## Crystals of space group P4mm that contain germanium compared by lattice parameter a and density of states near the Fermi level

For 6 crystals of space group P4mm that contain germanium, the lattice parameter a and density of states near the Fermi level given here were computed with LDA, using VASP.

```
crystal     a (Å)  DOS within 0.2 eV of the Fermi level (states/eV per atom)
WMoSi3Ge    3.211                                                      0.100
RuMoSi3Ge   3.216                                                      0.466
TaMoSi3Ge   3.237                                                      0.240
Ti2V2SiGe   3.491                                                      0.550
Ti2W2SiGe   3.642                                                      0.664
Mn2Al2GePb  3.986                                                      0.745
```

As a rule, though with exceptions, a crystal whose density of states near the Fermi level is higher also has a larger lattice parameter a. Among the crystals that break the pattern are RuMoSi3Ge and TaMoSi3Ge, where a higher density of states near the Fermi level for RuMoSi3Ge (0.466 states/eV per atom against 0.240 states/eV per atom) goes with a smaller lattice parameter a (3.216 Å against 3.237 Å). The highest density of states near the Fermi level in the set belongs to Mn2Al2GePb (0.745 states/eV per atom), and the lowest belongs to WMoSi3Ge (0.100 states/eV per atom).